This page gives calculated formation energy and density for 13 crystals that contain aluminium. The calculations were done in the unnamed code at the PBE level.

\begin{tabular}{lrrr}
\hline
crystal & structure & formation energy (eV/atom) & density (g/cm³) \\
\hline
Hf2AlCuO6 & R3 & -2.678 & 7.998 \\
La2TiAlS6 & P4/mmm & -1.497 & 4.357 \\
ZnAl2S4 & spinel & -1.033 & 3.204 \\
Nb4AlN5 & C2/m & -0.990 & 7.486 \\
Al2GaTe2S2 & Pm & -0.494 & 3.932 \\
ScAlSi & P-6m2 & -0.456 & 3.096 \\
AlGa3SbAsP2 & Cm & -0.323 & 4.348 \\
Ga3AlN4 & C2/m & -0.255 & 6.451 \\
AlGa3Sb2P2 & Cm & -0.240 & 4.471 \\
AlGa3In3BN8 & Cm & -0.183 & 5.870 \\
AlGaInN3 & I4mm & -0.150 & 6.250 \\
TiAlAg & P3m1 & -0.058 & 5.971 \\
AlBSb2 & P-4m2 & 0.279 & 4.871 \\
\hline
\end{tabular}

The formation energy ranges from -2.678 eV/atom for Hf2AlCuO6 up to 0.279 eV/atom for AlBSb2. There is no clear pattern linking the density to the formation energy in this table. The 3 crystals that contain antimony have a mean formation energy of -0.095 eV/atom, the others one of -0.779 eV/atom.